Defect formation energy and maximum gap near the Fermi level, calculated for point defects in crystals that contain platinum

For 10 point defects in crystals that contain platinum, defect formation energy and maximum gap near the Fermi level were calculated with r2SCAN+D3(BJ) in VASP 6.6.1, and the table gives the results.

```json
[
  {"crystal": "HfPtS4", "crystal structure": "C2/m", "defect": "Hf vacancy, cell of 35 atoms", "defect formation energy (eV)": 7.82, "max. gap near the Fermi level (eV)": 0.62},
  {"crystal": "Hf2PtS6", "crystal structure": "P-3m1", "defect": "Pt vacancy, cell of 35 atoms", "defect formation energy (eV)": 4.12, "max. gap near the Fermi level (eV)": 0.53},
  {"crystal": "PtSnS4", "crystal structure": "P-3m1", "defect": "Pt vacancy, cell of 23 atoms", "defect formation energy (eV)": 4.07, "max. gap near the Fermi level (eV)": 0.61},
  {"crystal": "PtSn3S8", "crystal structure": "C2/m", "defect": "Sn vacancy (site 1 of 2), cell of 23 atoms", "defect formation energy (eV)": 3.66, "max. gap near the Fermi level (eV)": 1.43},
  {"crystal": "PtS2", "crystal structure": "CdI2 type", "defect": "S vacancy, cell of 26 atoms", "defect formation energy (eV)": 2.29, "max. gap near the Fermi level (eV)": 0.25},
  {"crystal": "HfPtSe2S2", "crystal structure": "Pm", "defect": "S-on-Pt antisite, cell of 24 atoms", "defect formation energy (eV)": 2.28, "max. gap near the Fermi level (eV)": 0.84},
  {"crystal": "Hf2Pt2SeS7", "crystal structure": "Cm", "defect": "S vacancy (site 3 of 7), cell of 23 atoms", "defect formation energy (eV)": 2.03, "max. gap near the Fermi level (eV)": 0.62},
  {"crystal": "PtSn3Se8", "crystal structure": "P2/m", "defect": "Se vacancy (site 3 of 4), cell of 23 atoms", "defect formation energy (eV)": 1.70, "max. gap near the Fermi level (eV)": 0.60},
  {"crystal": "PtSnSe2S2", "crystal structure": "P3m1", "defect": "Se vacancy (next to 3 Sn), cell of 23 atoms", "defect formation energy (eV)": 1.54, "max. gap near the Fermi level (eV)": 0.96},
  {"crystal": "Pt2SnSe3S3", "crystal structure": "P3m1", "defect": "Sn interstitial, cell of 37 atoms", "defect formation energy (eV)": 1.29, "max. gap near the Fermi level (eV)": 0.29}
]
```

Maximum gap near the Fermi level and defect formation energy show no clear relation in this table. The largest maximum gap near the Fermi level is that of the Sn vacancy in PtSn3S8, at 1.43 eV, and the smallest is that of the S vacancy in PtS2, at 0.25 eV. The Hf vacancy in HfPtS4 and the Pt vacancy in PtSnS4 match in maximum gap near the Fermi level (0.62 eV against 0.61 eV) but not in defect formation energy (7.82 eV against 4.07 eV). The defects are neutral, and their energies are for atoms exchanged with the pure elements.